I computed minimum optical phonon frequency and mean nearest-neighbour distance for 10 crystals of four elements with SevenNet-0, using SevenNet. The results are in the table. The mean atomic mass column comes straight from the formula.

| crystal | structure | min. optical phonon at Γ (cm⁻¹) | mean nearest-neighbour distance (Å) | mean atomic mass (u) |
|---|---|---|---|---|
| LiZr2AlO6 | P4/mmm | -336.5 | 2.20 | 31.2 |
| BaHfTi2O6 | R32 | -188.3 | 2.05 | 50.8 |
| AlB3Sb2N2 | P3m1 | -433.6 | 1.88 | 41.4 |
| Zn6Hg2SeS7 | P3m1 | 20.9 | 2.39 | 68.6 |
| Ba2MnReSb4 | I-4m2 | -37.5 | 3.03 | 125.4 |
| KGaSeO | Pmm2 | 50.4 | 2.24 | 50.9 |
| NaLiGe4O6 | P-3m1 | -273.1 | 2.10 | 34.7 |
| Mn3Cu3Sb2P | P3m1 | -42.0 | 2.50 | 70.0 |
| ErNbInC | P6_3mc | 32.6 | 2.48 | 96.7 |
| SrHfGa2O6 | Imm2 | -181.4 | 2.01 | 50.2 |

The minimum optical phonon frequency ranges from -433.6 cm⁻¹ for AlB3Sb2N2 to 50.4 cm⁻¹ for KGaSeO. The minimum optical phonon frequency and the mean atomic mass tend to rise together in this table. Compare KGaSeO and Ba2MnReSb4. The minimum optical phonon frequency of KGaSeO is higher (50.4 cm⁻¹ against -37.5 cm⁻¹), but its mean atomic mass, 50.9 u, is lower than that of Ba2MnReSb4, 125.4 u. In this table I list a negative frequency where the mode is imaginary. An imaginary mode means the structure is not stable in this form.